Calculated Young's modulus, elastic constant C44 and minimum optical phonon frequency of crystals of three elements

The table lists the Young's modulus, elastic constant C44 and minimum optical phonon frequency of 14 crystals of three elements, calculated with LDA in GPAW.

```
crystal                Young's modulus (GPa)  C44 (GPa)  min. optical phonon at Γ (cm⁻¹)
Ta2NbC3 (P-3m1)                        570.7      280.8                              112
TaMoC2 (P-6m2)                         484.5      169.8                              162
HfTaC2 (P-3m1)                         431.6      129.5                               44
TaRuW2 (F-43m)                         334.9      128.8                              132
ScB2C2 (P4/mbm)                        314.1       70.5                              188
Si2Ge3Sn (I-4m2)                       118.7       57.9                               60
InAsO4 (I4_1/a)                        155.5       41.4                              125
SiGe2Pb (P-4m2)                         82.9       40.4                               51
ZnCdO2 (P-4m2)                          72.3       36.8                               94
ScTaO4 (I-4m2)                         155.7       32.0                              111
Al2SbAs (R3m)                           88.2       30.5                               58
LuZnSn (half-Heusler)                   84.6       26.4                              138
ZnHgS2 (P3m1)                           64.1       21.1                               39
Mg3Te2Se (P3m1)                         35.6       11.0                               32
```

The highest elastic constant C44 in the table belongs to Ta2NbC3 (280.8 GPa), the lowest to Mg3Te2Se (11.0 GPa). Most crystals with a higher elastic constant C44 also show a higher Young's modulus, although the pattern is not strict. Against this tendency, Si2Ge3Sn combines a higher elastic constant C44 than ScTaO4 (57.9 GPa against 32.0 GPa) with a Young's modulus that is lower (118.7 GPa against 155.7 GPa). The 4 crystals that contain carbon have a mean elastic constant C44 of 162.7 GPa, the others a mean of 42.6 GPa.